Each of the 10 crystals of space group P6_3/m in this table has its volume per atom and minimum direct gap from an r2SCAN calculation run in the unnamed plane-wave code.

<table>
<tr><th>crystal</th><th>volume per atom (Å³)</th><th>minimum direct gap (eV)</th></tr>
<tr><td>AcCl3</td><td>29.4</td><td>5.660</td></tr>
<tr><td>Sc2P3H3O9</td><td>13.8</td><td>5.351</td></tr>
<tr><td>Si3N4</td><td>10.4</td><td>5.204</td></tr>
<tr><td>AcBr3</td><td>34.3</td><td>4.623</td></tr>
<tr><td>Ba4Ta2O9</td><td>17.7</td><td>4.592</td></tr>
<tr><td>AcI3</td><td>43.2</td><td>3.324</td></tr>
<tr><td>Ge3N4</td><td>12.3</td><td>2.667</td></tr>
<tr><td>Si3As3N</td><td>20.3</td><td>1.517</td></tr>
<tr><td>Sn3N4</td><td>16.6</td><td>0.543</td></tr>
<tr><td>Si3P4</td><td>21.5</td><td>0.196</td></tr>
</table>

Knowing the minimum direct gap of a crystal here says little about its volume per atom. Replacing one element, step by step, by the one below it in the same group lowers the minimum direct gap throughout: Si3N4 5.204 eV, Ge3N4 2.667 eV, Sn3N4 0.543 eV.